For 16 crystals that contain aluminium, the elastic constant C44, maximum zone-centre phonon frequency without LO shift and elastic constant C11 were obtained from PBEsol calculations carried out in the unnamed plane-wave code, and the results are compiled below.

| crystal | structure | C44 (GPa) | max. phonon at Γ, no LO shift (cm⁻¹) | C11 (GPa) |
|---|---|---|---|---|
| AlGa5SbP5 | P3m1 | 35 | 431.1 | 126.1 |
| Al3AsPN | P3m1 | 38 | 662.0 | 137.0 |
| Al4CuRu | I422 | 45 | 367.1 | 144.9 |
| TiTaNbAl5 | P4/mmm | 99 | 332.9 | 195.3 |
| TiAlNi2 | Heusler | 106 | 327.6 | 233.5 |
| ScAlBi2O6 | R3 | 55 | 588.6 | 267.3 |
| Al2NiPt | I4/mmm | 99 | 352.3 | 281.6 |
| TiAlPt2 | P4/mmm | 116 | 345.4 | 300.8 |
| Ta2Al3Ni | R-3m | 126 | 554.1 | 340.1 |
| Ti3AlC | Pm-3m | 92 | 708.7 | 346.9 |
| YSc2AlN4 | I4/mmm | 146 | 538.6 | 355.0 |
| V2AlFe3 | P4/mmm | 112 | 389.1 | 374.9 |
| Sc2AlIn2N5 | R3m | 100 | 655.6 | 389.9 |
| Nb6AlSiC4 | P-6m2 | 172 | 673.8 | 394.0 |
| AlRu2Mo3 | P4/mmm | 152 | 341.4 | 489.8 |
| Al4GaN5 | R-3m | 177 | 828.8 | 588.6 |

The upper end of the elastic constant C44 range is occupied by Al4GaN5 (177 GPa) and the lower end by AlGa5SbP5 (35 GPa). As a general tendency, crystals whose elastic constant C11 is higher also have a higher elastic constant C44. This tendency is not followed by Ti3AlC and TiAlNi2. Although the elastic constant C11 of Ti3AlC is higher (346.9 GPa against 233.5 GPa), its elastic constant C44 of 92 GPa is lower than the 106 GPa of TiAlNi2. Similar elastic constants C11 are obtained for Sc2AlIn2N5 and Nb6AlSiC4 (389.9 GPa against 394.0 GPa), whereas their elastic constants C44 are clearly distinct (100 GPa against 172 GPa).